The electron affinity and minimum direct gap given here for 16 films that contain antimony were calculated, with PBE+D3(BJ) as the method and CP2K 2026.2 as the code. The relaxation of the structures was carried out with PBEsol, before the calculations reported here.

| crystal | crystal structure | film | electron affinity (eV) | minimum direct gap (eV) |
|---|---|---|---|---|
| KSbO2(001) | C2/c | 4.6 Å | 2.21 | 2.3 |
| Al4SbAsP2(11-20) | R3m | 4.0 Å | 3.76 | 2.0 |
| NaSbTeSe(11-20) | R3m | 4.2 Å | 2.90 | 1.8 |
| Al2GaSb2As(100) | Imm2 | 4.2 Å | 3.73 | 1.6 |
| Al2Ga2InSb5(11-20) | R3m | 8.8 Å | 3.98 | 1.1 |
| In2SbAs(11-20) | P3m1 | 6.7 Å | 4.26 | 1.1 |
| Ga4InSbAs4(11-20) | R3m | 8.3 Å | 3.78 | 1.1 |
| AlInB2Sb4(010) | Cm | 4.0 Å | 4.05 | 1.0 |
| GaInSbP(11-20) | R3m | 8.4 Å | 3.92 | 1.0 |
| Al2Ga2SbAs3(11-20) | R3m | 10.2 Å | 4.37 | 1.0 |
| In2SbP(11-20) | R3m | 8.8 Å | 3.87 | 1.0 |
| In5SbAs3P(11-20) | R3m | 8.7 Å | 3.95 | 0.9 |
| CaCd2Sb2(10-11) | P-3m1 | 10.6 Å | 3.79 | 0.8 |
| CuSbS2(100) | Pnma | 15.0 Å | 4.78 | 0.6 |
| In5Sb2As3(11-20) | R3m | 6.6 Å | 4.46 | 0.6 |
| Ga3Sb2As(100) | I-4m2 | 8.4 Å | 4.06 | 0.4 |

In most cases, the crystal with the larger minimum direct gap has the smaller electron affinity. Against the tendency, the electron affinity of In2SbAs(11-20) is larger than that of CaCd2Sb2(10-11) (4.26 eV against 3.79 eV), even though In2SbAs(11-20) has the larger minimum direct gap (1.1 eV against 0.8 eV). At the top of the range in electron affinity sits CuSbS2(100) with 4.78 eV, and at the bottom KSbO2(001) with 2.21 eV.